We calculate the minimum direct gaps of 9 crystals with the wurtzite structure with SCAN, using VASP, and collect the results below. These calculations use structures previously relaxed with PBEsol. The calculations do not produce the mean atomic mass. The formula determines it.

| crystal | mean atomic mass (u) | minimum direct gap (eV) |
|---|---|---|
| BP | 20.89 | 3.1 |
| SiC | 20.05 | 4.5 |
| AlAs | 50.95 | 2.2 |
| AlSb | 74.37 | 1.3 |
| BeO | 12.51 | 8.5 |
| GaP | 50.35 | 1.7 |
| SiGe | 50.36 | 0.7 |
| GaN | 41.87 | 2.2 |
| AlN | 20.49 | 4.8 |

Crystals with a larger minimum direct gap mostly have a lower mean atomic mass. Compare AlAs and GaP. The minimum direct gap of AlAs is larger, 2.2 eV against 1.7 eV, yet its mean atomic mass of 50.95 u is higher than the 50.35 u of GaP. BeO has the largest minimum direct gap in the table, at 8.5 eV, and SiGe the smallest, at 0.7 eV.